## Crystals of space group R-3m and their calculated elastic constant C12, longitudinal speed of sound and transverse speed of sound

Calculated values of the elastic constant C12, longitudinal speed of sound and transverse speed of sound are reported here for 8 crystals of space group R-3m. All calculations used MACE-MPA-0 as implemented in MACE.

```
crystal     C12 (GPa)  longitudinal speed of sound (km/s)  transverse speed of sound (km/s)
YSc4N5           82.7                               9.090                             5.703
Sc5Ga2N7        124.2                               8.530                             4.919
MgGa2N2          59.3                               5.206                             2.907
Fe2Co4SiPb      130.7                               5.215                             2.601
Cu3Rh           114.5                               4.970                             2.565
Pb5SeS4          28.2                               3.297                             1.805
ZnSnSe2          49.3                               3.636                             1.683
Tl2CdSe2O6       46.4                               3.191                             1.429
```

Longitudinal speed of sound and transverse speed of sound broadly go together in this set, with a higher longitudinal speed of sound usually matched by a higher transverse speed of sound. The tendency does not hold for Fe2Co4SiPb and MgGa2N2. Although Fe2Co4SiPb has a higher longitudinal speed of sound (5.215 km/s, against 5.206 km/s for MgGa2N2), its transverse speed of sound of 2.601 km/s is lower than the 2.907 km/s of MgGa2N2. In terms of transverse speed of sound, YSc4N5 (5.703 km/s) and Tl2CdSe2O6 (1.429 km/s) mark the two ends of the range.